The table below lists basal-plane product of resistivity and mean free path, volume per atom and c-axis Drude plasma energy for 8 crystals that contain nickel, all calculated with r2SCAN in the unnamed plane-wave code.

| crystal | structure | basal-plane product of resistivity and mean free path (×10⁻¹⁶ Ω m²) | volume per atom (Å³) | c-axis Drude plasma energy (eV) |
|---|---|---|---|---|
| In2Ni3Sb | P6/mmm | 12.602 | 17.04 | 6.686 |
| TiAl3Ni2 | P4/mmm | 10.046 | 13.15 | 4.073 |
| Ni3Sn2Sb | P6/mmm | 11.402 | 17.13 | 6.293 |
| Al3Ni2 | P-3m1 | 12.348 | 13.52 | 4.475 |
| ZrNi2Si2 | I4/mmm | 11.718 | 13.56 | 6.508 |
| Ta2Al3Ni | R-3m | 16.472 | 14.61 | 3.818 |
| AlNiCu2 | P4/mmm | 7.502 | 11.62 | 5.526 |
| NiRu | P4/mmm | 4.455 | 12.05 | 7.283 |

In general, a larger volume per atom comes with a larger basal-plane product of resistivity and mean free path in this table. Against the tendency, Ni3Sn2Sb and Al3Ni2 stand the other way round in basal-plane product of resistivity and mean free path: Ni3Sn2Sb has the larger volume per atom (17.13 Å³ vs. 13.52 Å³), but a basal-plane product of resistivity and mean free path of 11.402 ×10⁻¹⁶ Ω m², which is smaller than 12.348 ×10⁻¹⁶ Ω m². The largest volume per atom in the table belongs to Ni3Sn2Sb at 17.13 Å³, and the smallest to AlNiCu2 at 11.62 Å³.